Lattice parameter a and formation energy calculated for crystals with the cubic Laves structure that contain bismuth

For this part of the report, 7 crystals with the cubic Laves structure that contain bismuth were calculated with PET-OMat-S in UPET, and their lattice parameter a and formation energy are given in the table.

| crystal | a (Å) | formation energy (eV/atom) |
|---|---|---|
| Au2Bi | 8.0788 | -0.07 |
| Cd2Bi | 8.5551 | 0.12 |
| RbBi2 | 9.6983 | -0.29 |
| In2Bi | 8.9207 | 0.14 |
| Hg2Bi | 8.6746 | 0.23 |
| NaBi2 | 9.4049 | -0.15 |
| Li2Bi | 7.9913 | -0.20 |

Across the table, the formation energy did not follow the lattice parameter a in any clear way. RbBi2 had the largest lattice parameter a of all the crystals, 9.6983 Å, whereas the lattice parameter a of Li2Bi was the smallest, 7.9913 Å.